Outward shift of the neighbours and maximum shift of a host atom computed for a set of point defects in crystals that contain aluminium

The outward shift of the neighbours and maximum shift of a host atom of 7 point defects in crystals that contain aluminium were computed at the r2SCAN level with the unnamed code. The table below collects the results.

```
crystal,crystal structure,defect,mean outward shift of neighbours (Å),max. shift of a host atom (Å)
AlGa3InP5,R3m,"P vacancy (site 3 of 5), cell of 39 atoms",-0.1,0.439
AlGaCu2S4,I-4,"Cu vacancy (site 2 of 2), cell of 31 atoms",-0.1,0.077
TaAlCu,Amm2,"Al vacancy (next to 2 Al, 4 Cu and 6 Ta), cell of 35 atoms",0.0,0.151
Al3As2P,Imm2,"Al vacancy (next to 3 As and 1 P), cell of 53 atoms",0.0,0.068
Al2WMo5,P-4m2,"W vacancy, cell of 31 atoms",0.0,0.088
AlRh,CsCl type,"Al-on-Rh antisite, cell of 32 atoms",0.1,0.058
YSc3AlN5,Cm,"Sc vacancy (site 3 of 3), cell of 49 atoms",0.2,0.231
```

No clear relation between maximum shift of a host atom and outward shift of the neighbours was seen in this table. Of all entries, the maximum shift of a host atom of the P vacancy in AlGa3InP5 was largest (0.439 Å), and that of the Al-on-Rh antisite in AlRh was smallest (0.058 Å).